# Results for point defects in crystals that contain manganese: maximum atomic spin moment and density of states near the Fermi level

Calculated maximum atomic spin moment and density of states near the Fermi level for 6 point defects in crystals that contain manganese are tabulated here. Method: PBE, program: GPAW.

```
crystal     crystal structure                             defect  max. spin moment of an atom (μB)  DOS within 0.4 eV of the Fermi level (states/eV per atom)
LaMn2Ge2               I4/mmm       La vacancy, cell of 24 atoms                             2.251                                                       0.73
TiMnP2                  P-3m1                           12.5% Se                             2.436                                                       0.72
BaMn2As2               I4/mmm         Si-doped, cell of 25 atoms                             2.074                                                       0.71
MnCuAs                 P4/nmm       Mn vacancy, cell of 23 atoms                             3.426                                                       0.36
MnGa2S4                     –  Bi-doped, sheet, cell of 28 atoms                             3.940                                                       0.27
MnCrTl2Cl6             P4/mmm                            8.33% O                             4.333                                                       0.22
```

The maximum atomic spin moment is largest for MnCrTl2Cl6 with 8.33% O and smallest for Si-doped BaMn2As2, at 4.333 μB and 2.074 μB. Crystals with a higher density of states near the Fermi level mostly have a smaller maximum atomic spin moment. The comparison between the La vacancy in LaMn2Ge2 and Si-doped BaMn2As2 breaks the pattern. The density of states near the Fermi level is 0.73 states/eV per atom for the La vacancy in LaMn2Ge2 and 0.71 states/eV per atom for Si-doped BaMn2As2, but the maximum atomic spin moment of the La vacancy in LaMn2Ge2, 2.251 μB, is larger than the 2.074 μB found for Si-doped BaMn2As2.